# Calculated mean nearest-neighbour distance and layer spacing for sheets that contain arsenic

The table summarizes the mean nearest-neighbour distance and layer spacing computed for 7 sheets that contain arsenic, using the SevenNet-l3i5+D3(BJ) method as implemented in SevenNet.

| crystal | form | mean nearest-neighbour distance (Å) | layer spacing (Å) |
|---|---|---|---|
| AsPO4 | 2 layers | 1.5947 | 4.0762 |
| SbAsP2 | 3 layers | 2.4275 | 5.3771 |
| GeAs | 2 layers | 2.4667 | 6.4442 |
| As2Se3 | 3 layers | 2.5305 | 6.6104 |
| Cd2AsBr | turned 180°, Cd over Cd | 2.6349 | 7.6058 |
| As2Te3 | 2 layers | 2.7340 | 6.9942 |
| BiAsTeSe2 | 3 layers | 2.8098 | 9.3039 |

Among the crystals listed, BiAsTeSe2 exhibits the largest mean nearest-neighbour distance, at 2.8098 Å, while AsPO4 exhibits the smallest, at 1.5947 Å. Crystals with a larger layer spacing tend to show a larger mean nearest-neighbour distance as well. This tendency is not followed by Cd2AsBr and As2Te3. Although the layer spacing of Cd2AsBr is larger (7.6058 Å against 6.9942 Å), its mean nearest-neighbour distance of 2.6349 Å is smaller than the 2.7340 Å of As2Te3.